## Films that contain zinc and their calculated ionisation energy, band gap and electron affinity

What you see in the table are the ionisation energy, band gap and electron affinity of 7 films that contain zinc, calculated with HSE06 using the unnamed code. These calculations use structures that were relaxed with a different method, PBEsol.

```
crystal	crystal structure	film	ionisation energy (eV)	band gap (eV)	electron affinity (eV)
ZnBeGeSnP4(100)	I-4	13.5 Å	5.2	0.50	4.712
ZnHgTeSe(11-20)	R3m	6.5 Å	5.7	1.80	3.943
MgZnO2(010)	C2/m	7.5 Å	5.6	2.38	3.186
Mg2ZnO3(11-20)	P-3m1	6.0 Å	5.6	2.84	2.805
ZnHgSeS(11-20)	P3m1	4.0 Å	6.4	2.94	3.480
MgZnSe2(11-20)	R3m	10.2 Å	6.5	3.22	3.303
ZnSnF6(10-10)	R-3	6.0 Å	10.2	4.66	5.556
```

The band gap spans from 0.50 eV for ZnBeGeSnP4(100) up to 4.66 eV for ZnSnF6(10-10). If you sort by ionisation energy, the band gap tends to climb along with it. It is a tendency, not a strict rule. Not every pair fits. For ZnHgTeSe(11-20) the ionisation energy is 5.7 eV and for Mg2ZnO3(11-20) it is 5.6 eV, so ZnHgTeSe(11-20) is ahead there. Its band gap, however, is smaller: 1.80 eV for ZnHgTeSe(11-20), 2.84 eV for Mg2ZnO3(11-20).